Table of ionisation energy, band gap and electron affinity: films that contain zinc

The table collects calculated ionisation energy, band gap and electron affinity for 13 films that contain zinc. The method was HSE06@PBE, and the program GPAW. The calculations use structures that had previously been relaxed with LDA.

| crystal | crystal structure | film | ionisation energy (eV) | band gap (eV) | electron affinity (eV) |
|---|---|---|---|---|---|
| Zn3SeS2(100) | Imm2 | 3.8 Å | 6.695 | 3.90 | 2.8 |
| MgZn2S3(010) | Cm | 17.2 Å | 6.746 | 3.86 | 2.9 |
| Zn4SeS3(11-20) | P3m1 | 5.7 Å | 6.835 | 3.84 | 3.0 |
| Zn2GeS4(101) | I-42m | 9.3 Å | 6.964 | 3.78 | 3.2 |
| ZnTe(11-20) | wurtzite | 4.2 Å | 6.083 | 3.55 | 2.5 |
| MgZn2O3(11-20) | P3m1 | 9.6 Å | 7.073 | 3.45 | 3.6 |
| Zn2SeS(11-20) | P3m1 | 9.6 Å | 6.518 | 3.40 | 3.1 |
| Mg3ZnS4(110) | P4/mmm | 12.7 Å | 5.874 | 2.36 | 3.5 |
| ZnGeN2(100) | Pna2_1 | 8.1 Å | 6.365 | 2.32 | 4.0 |
| ZnS(10-10) | P6_3mc | 7.5 Å | 5.795 | 2.19 | 3.6 |
| MgZnO2(11-20) | R-3m | 4.5 Å | 5.645 | 1.98 | 3.7 |
| ZnSnP2(110) | I-42d | 7.9 Å | 5.561 | 1.29 | 4.3 |
| LiZnSb(11-20) | P6_3mc | 6.5 Å | 4.659 | 0.75 | 3.9 |

- Of all the crystals listed, ZnSnP2(110) has the largest electron affinity (4.3 eV) and ZnTe(11-20) the smallest (2.5 eV).
- On the whole, the band gap is smaller where the electron affinity is larger, though the tendency is not without exceptions.
- Not every pair fits, however. For MgZn2S3(010) and ZnTe(11-20) the electron affinity is 2.9 eV and 2.5 eV, and the band gap is 3.86 eV and 3.55 eV, so the larger electron affinity here goes with the larger band gap.